## Maximum gap near the Fermi level and maximum atomic spin moment for point defects in crystals that contain gallium

We calculated the maximum gap near the Fermi level and maximum atomic spin moment for 9 point defects in crystals that contain gallium with HSE06 in VASP 6.6.1, and the results are listed below. Before these calculations, the crystal structures had been relaxed with a different method, r2SCAN.

```
crystal     crystal structure                                             defect  max. gap near the Fermi level (eV)  max. spin moment of an atom (μB)
Al3GaSb3As                R3m                Al-on-As antisite, cell of 32 atoms                               0.418                             0.112
SrAlGaS4               P4/nbm                         Hg-doped, cell of 28 atoms                               2.997                             0.129
Ga3AlN4                 P-43m                         Pb-doped, cell of 32 atoms                               1.712                             0.150
Al2Ga3N5                I-4m2                                             25% Zn                               3.082                             0.152
LaGaO3                   R-3c                         Hg-doped, cell of 30 atoms                               3.329                             0.187
GaIn5Se6                    –  In vacancy (site 4 of 5), sheet, cell of 35 atoms                               1.784                             0.238
Al5GaN6                  P3m1                                            5.56% C                               3.894                             0.312
GaInTe2                I4/mcm                         Ni-doped, cell of 32 atoms                               0.511                             1.011
MnGa2Se4                  I-4                         Ag-doped, cell of 35 atoms                               1.947                             4.462
```

If you compare the maximum gap near the Fermi level with the maximum atomic spin moment, no clear pattern shows up in this table. The 5 crystals that contain aluminium have a mean maximum atomic spin moment of 0.171 μB. For the others, the mean is 1.474 μB. The maximum atomic spin moment runs from 0.112 μB for the Al-on-As antisite in Al3GaSb3As up to 4.462 μB for Ag-doped MnGa2Se4.